For 16 point defects in crystals that contain silicon, the change in volume per atom and distance to the site's neighbours were computed at the MACE-MPA-0 level with MACE. The table gives the results.

```
crystal     crystal structure                                             defect  change in volume (%)  mean distance to neighbours (Å)
VNiSi            half-Heusler                         Ta-doped, cell of 24 atoms                   1.4                           2.4133
SiC                       R3m                                           12.5% As                   8.4                           2.3719
ZnSiN2                 Pna2_1                         Bi-doped, cell of 32 atoms                   5.2                           2.1765
V3Si                 P4_2/mmc  16.7% Ta, +1.5% biaxial strain in the (001) plane                   4.5                           2.7774
W3MoSi4Ge4               I4mm                                              5% In                   0.9                           2.7614
Fe5SiB2                I4/mcm                         Al-doped, cell of 32 atoms                   1.2                           2.4223
Si4GeSnN8                  P1                          B-doped, cell of 28 atoms                  -2.5                           1.6602
Si3Ge4                   Imm2                                           16.7% As                   1.4                           2.4992
Si5Ge6Sn                 P3m1                          P-doped, cell of 48 atoms                  -0.7                           2.3960
ZnGa2SiAs4              I-42m                         Ge-doped, cell of 40 atoms                  -0.2                           2.4961
HfTiSi2                Pmc2_1                          V-doped, cell of 32 atoms                  -0.5                           2.6591
Si3GeSn2N8                 Pm                         Bi-doped, cell of 28 atoms                   7.0                           2.1387
Si3GeO8                  P2/m                                            6.25% N                   0.7                           1.7834
HfCo2Si2               I4/mmm                         Ru-doped, cell of 25 atoms                   1.7                           2.3137
Hf3Si3N8                   R3                          C-doped, cell of 28 atoms                   1.0                           1.8643
SiGeO4                 I4_1md                         Sn-doped, cell of 36 atoms                   2.7                           2.0122
```

Across the table, the change in volume per atom and the distance to the site's neighbours vary without a clear connection. Crystals that contain nitrogen (4 in the table) reach a mean distance to the site's neighbours of 1.9599 Å, compared with 2.4088 Å for the rest.